For 17 crystals that contain arsenic, the effective hole mass and minimum direct gap were calculated with PBEsol using GPAW. The results are given in the table below. Before the properties were calculated, each structure had been relaxed at the r2SCAN level.

| crystal | structure | hole mass (mₑ) | minimum direct gap (eV) |
|---|---|---|---|
| Al5As4P | Cm | 0.255 | 1.8 |
| TiRhAs | half-Heusler | 0.603 | 1.7 |
| Y2Mg3As4 | P-43m | 0.472 | 1.6 |
| Al5GaAs5P | Cm | 0.222 | 1.6 |
| Al2GaAsP2 | Imm2 | 0.263 | 1.6 |
| B3SbAsP | P3m1 | 0.248 | 1.5 |
| Al4As3P | Amm2 | 0.254 | 1.3 |
| ZrRhAs | half-Heusler | 0.370 | 1.3 |
| Al3SbAsP | Imm2 | 0.239 | 1.1 |
| Be2GeSnAs4 | I-4 | 0.152 | 0.9 |
| Ga3As2P | Cc | 0.123 | 0.9 |
| GaBSbAs | R3m | 0.148 | 0.9 |
| Ga5As4P | Cm | 0.114 | 0.7 |
| Al3SbAsP | P3m1 | 0.245 | 0.7 |
| B3SbAsP | Imm2 | 0.238 | 0.6 |
| Al2GaSb2As | Imm2 | 0.117 | 0.5 |
| Al4Sb2AsP | Pm | 0.209 | 0.4 |

In most cases, a larger effective hole mass was accompanied by a larger minimum direct gap. An exception was B3SbAsP (Imm2), whose effective hole mass of 0.238 mₑ exceeded the 0.123 mₑ of Ga3As2P, while its minimum direct gap of 0.6 eV was smaller than the 0.9 eV of Ga3As2P. The effective hole mass was largest for TiRhAs (0.603 mₑ) and smallest for Ga5As4P (0.114 mₑ).